### Calculated band gaps for crystals of space group P-4m2

This entry holds the band gaps of 10 crystals of space group P-4m2, as calculated with LDA (VWN) in FLEUR. All structures had first been relaxed using PBE. The mean atomic masses were worked out from the formulas alone. Band gaps calculated with LDA (VWN) are usually smaller than measured ones.

```
crystal,mean atomic mass (u),band gap (eV)
ScTaO4,48,2.5
AlInP2,51,1.4
YTaO4,56,2.3
LaTaO4,64,2.0
AlGaIn2As4,78,0.0
In2AsP,84,0.0
LuZnTlC2,94,0.0
Zr2Co2BiSb,105,1.0
La2MoSbTe2,125,0.0
AlInBi2,140,0.0
```

When one element is replaced by the next one down its group, the band gap goes down every time: ScTaO4 2.5 eV, YTaO4 2.3 eV, LaTaO4 2.0 eV. Broadly, a higher mean atomic mass comes with a smaller band gap in this table, although the pattern is not strict. The tendency does not hold for Zr2Co2BiSb and AlGaIn2As4. Although Zr2Co2BiSb has the higher mean atomic mass, 105 u compared with 78 u, its band gap of 1.0 eV is larger than the 0.0 eV of AlGaIn2As4. Averaged over the 3 crystals that contain oxygen, the band gap is 2.3 eV. For the rest it is 0.3 eV.